### A table of gallium-doped crystals that contain oxygen with their change in volume per atom, distance to the site's neighbours and maximum gap near the Fermi level

The table lists 8 gallium-doped crystals that contain oxygen with their change in volume per atom, distance to the site's neighbours and maximum gap near the Fermi level, calculated with PBEsol in VASP.

```
crystal    crystal structure                                                                defect  change in volume (%)  mean distance to neighbours (Å)  max. gap near the Fermi level (eV)
SiCO4                 C222_1                                            Ga-doped, cell of 24 atoms                 12.17                           1.8053                                5.82
Ge3PbO8                 Immm                                            Ga-doped, cell of 24 atoms                  1.08                           1.9833                                0.53
MgZnO2                 I-42d  Ga-doped, +0.75% biaxial strain in the (001) plane, cell of 32 atoms                  0.69                           1.8978                                1.80
MgZn2CdO4               Amm2                                            Ga-doped, cell of 32 atoms                 −1.83                           1.8797                                0.88
ScAlO3                   R3c                                            Ga-doped, cell of 40 atoms                  1.20                           1.9878                                4.72
Si3SnO8                   C2                                            Ga-doped, cell of 24 atoms                  2.41                           1.8150                                3.22
Si3GeO8                 Immm                                            Ga-doped, cell of 36 atoms                  2.28                           1.9237                                3.62
ZnN2O6                  Pa-3                                            Ga-doped, cell of 36 atoms                 −1.78                           2.0016                                3.20
```

Of all entries, Ga-doped SiCO4 has the largest maximum gap near the Fermi level (5.82 eV) and Ga-doped Ge3PbO8 has the smallest (0.53 eV). Crystals with a larger maximum gap near the Fermi level mostly have a larger change in volume per atom as well. The tendency does not hold for Ga-doped ScAlO3 and Ga-doped Si3SnO8. Although Ga-doped ScAlO3 has the larger maximum gap near the Fermi level, 4.72 eV compared with 3.22 eV, its change in volume per atom of 1.20 % is smaller than the 2.41 % of Ga-doped Si3SnO8.